### Values of change in volume per atom and distance to the site's neighbours for a set of point defects in crystals that contain tungsten

The table lists change in volume per atom and distance to the site's neighbours for 11 point defects in crystals that contain tungsten. I calculated every value with PBEsol, running the unnamed code.

```
crystal  crystal structure                      defect  change in volume (%)  mean distance to neighbours (Å)
WB3                   R-3m   C-doped, cell of 32 atoms                  -0.5                            1.658
WO3                 P4/ncc  Nb-doped, cell of 32 atoms                   3.6                            1.923
WSiC2                 P3m1                      25% Fe                  -2.8                            1.938
AlWO4                 C2/m   B-doped, cell of 36 atoms                   2.0                            2.047
HfWO5                   Pm                       10% N                   2.7                            2.071
W3Mo2N5                 Cm                    11.1% Ta                   0.4                            2.170
WN                 WC type                     12.5% B                   1.0                            2.195
WMo3C4                Imm2  Ta-doped, cell of 32 atoms                   0.6                            2.217
CaWO4               I4_1/a                      25% Ba                   7.0                            2.626
TaW5Mo2                 Pm  Fe-doped, cell of 32 atoms                  -0.7                            2.707
TiTaW2                P2/m                    6.25% Bi                   1.6                            3.019
```

Between the change in volume per atom and the distance to the site's neighbours there is no clear connection in these results. Of all the crystals here, CaWO4 with 25% Ba has the largest change in volume per atom (7.0 %) and WSiC2 with 25% Fe the smallest (-2.8 %). Taking the 4 crystals that contain oxygen, the mean change in volume per atom is 3.8 %, against -0.1 % for the rest.